### Values of density and volume per atom obtained for crystals of two elements

The table below lists the density and volume per atom of 7 crystals of two elements, as calculated with PBE in SIESTA. The column of mean atomic mass followed from the formula alone and was not part of the calculated results.

| crystal | structure | density (g/cm³) | volume per atom (Å³) | mean atomic mass (u) |
|---|---|---|---|---|
| PdTe2 | CdI2 type | 7.71 | 26.0 | 121 |
| SiC | P6_3mc | 2.85 | 11.7 | 20 |
| InRh | CsCl type | 10.60 | 17.1 | 109 |
| CuO | CsCl type | 7.16 | 9.2 | 40 |
| PbO | P4/nmm | 8.34 | 22.2 | 112 |
| SnO2 | rutile | 6.43 | 13.0 | 50 |
| PdBi2 | Fmmm | 10.55 | 27.5 | 175 |

Crystals with a larger volume per atom tended to have a higher mean atomic mass as well. This tendency did not hold for SiC and CuO. Although SiC had the larger volume per atom (11.7 Å³ against 9.2 Å³), its mean atomic mass of 20 u was lower than the 40 u of CuO. No crystal in the table exceeded PdBi2 in volume per atom (27.5 Å³), and none fell below CuO (9.2 Å³).